The table below lists the Young's modulus and minimum optical phonon frequency of 9 crystals of space group C2/m, which I calculated with PBE in the unnamed plane-wave code. The mean atomic mass in the table is not a calculated result. It follows directly from the chemical formula.

```
crystal    mean atomic mass (u)  Young's modulus (GPa)  min. optical phonon at Γ (cm⁻¹)
Y2Sc3InN6                  42.6                 282.52                            113.5
Y2Sc3GaN6                  38.9                 246.48                            −64.3
Y2Sc3AlN6                  35.3                 296.59                           −101.4
TaWSi2Ge2                  94.4                 342.78                            129.8
TiO2                       26.6                 164.16                            116.2
Zr2NbMoC4                  52.4                 456.96                            123.6
Nb2V2WMo                   94.6                 207.09                            144.9
BaCa5                      56.3                  18.85                             53.0
W2MoSi6                    70.2                 433.67                            157.4
```

Crystals with a higher minimum optical phonon frequency tend to have a higher mean atomic mass as well, though not in every case. Not every crystal fits. Compared with Y2Sc3GaN6, TiO2 has a higher minimum optical phonon frequency (116.2 cm⁻¹ versus −64.3 cm⁻¹) but a lower mean atomic mass (26.6 u versus 38.9 u). I split the table into the 3 crystals that contain yttrium and the remainder. The mean minimum optical phonon frequency is −17.4 cm⁻¹ in the first group and 120.8 cm⁻¹ in the second.

For the table of phonon frequencies, the convention I follow is that a negative number marks an imaginary frequency. An imaginary frequency indicates that this form of the structure is not stable.